## Computed change in volume per atom and distance to the site's neighbours, point defects in crystals that contain selenium

The table lists the change in volume per atom and distance to the site's neighbours of 9 point defects in crystals that contain selenium, calculated with PET-MAD-S 1.6 in UPET.

```json
[
  {"crystal": "SnSe", "crystal structure": "rock salt", "defect": "25% Sb", "change in volume (%)": 1.5, "mean distance to neighbours (Å)": 3.0298},
  {"crystal": "Ge2SnTe2Se", "crystal structure": "Cm", "defect": "Au-doped, cell of 24 atoms", "change in volume (%)": 1.0, "mean distance to neighbours (Å)": 3.0490},
  {"crystal": "Cd2TeSe", "crystal structure": "R3m", "defect": "In-doped, cell of 28 atoms", "change in volume (%)": 0.4, "mean distance to neighbours (Å)": 2.7530},
  {"crystal": "ZrSiSe", "crystal structure": "P4/nmm", "defect": "P-doped, cell of 24 atoms", "change in volume (%)": -1.8, "mean distance to neighbours (Å)": 2.6922},
  {"crystal": "ZnHgSeS", "crystal structure": "R3m", "defect": "25% Au, +3% biaxial strain in the (0001) plane", "change in volume (%)": -1.1, "mean distance to neighbours (Å)": 2.5548},
  {"crystal": "Pb5Se2S3", "crystal structure": "R-3m", "defect": "5% Ag", "change in volume (%)": -1.1, "mean distance to neighbours (Å)": 2.9855},
  {"crystal": "HgSe", "crystal structure": "zinc blende", "defect": "Au-doped, cell of 32 atoms", "change in volume (%)": -1.0, "mean distance to neighbours (Å)": 2.5822},
  {"crystal": "Pb2SeS", "crystal structure": "P4/mmm", "defect": "Cl-doped, cell of 32 atoms", "change in volume (%)": 1.8, "mean distance to neighbours (Å)": 3.2196},
  {"crystal": "Zn5Te3Se2", "crystal structure": "R3m", "defect": "Al-doped, cell of 30 atoms", "change in volume (%)": 0.5, "mean distance to neighbours (Å)": 2.6220}
]
```

At 3.2196 Å, the distance to the site's neighbours of Cl-doped Pb2SeS is the largest. At 2.5548 Å, that of ZnHgSeS with 25% Au is the smallest. As a tendency, the change in volume per atom is larger where the distance to the site's neighbours is larger. Pb5Se2S3 with 5% Ag breaks this tendency: its distance to the site's neighbours is larger than that of Al-doped Zn5Te3Se2 (2.9855 Å against 2.6220 Å), yet its change in volume per atom is smaller (-1.1 % against 0.5 %).